Effective electron mass, density and lattice parameter c of crystals of space group I4_1/a

Below are the effective electron mass, density and lattice parameter c of 6 crystals of space group I4_1/a. All values were calculated with PBEsol, using ABINIT 10.8.3.

\begin{tabular}{lrrr}
\hline
crystal & electron mass (mₑ) & density (g/cm³) & c (Å) \\
\hline
YTaO4 & 1.75 & 7.7 & 10.8532 \\
LiYF4 & 0.62 & 4.0 & 10.6610 \\
LiLuF4 & 0.56 & 6.3 & 10.4685 \\
YAsO4 & 0.49 & 5.5 & 11.1333 \\
VInO4 & 1.09 & 5.8 & 10.9091 \\
Li4PH & 0.33 & 1.2 & 12.0648 \\
\hline
\end{tabular}

The density and the effective electron mass tend to rise together. An exception: LiLuF4, with a higher density than LiYF4 (6.3 g/cm³ against 4.0 g/cm³), has an effective electron mass of 0.56 mₑ, which is smaller than the 0.62 mₑ of LiYF4. Highest value of density: YTaO4, 7.7 g/cm³. Lowest value: Li4PH, 1.2 g/cm³. Mean density: 6.3 g/cm³ for the 3 crystals that contain oxygen, 3.8 g/cm³ for the rest.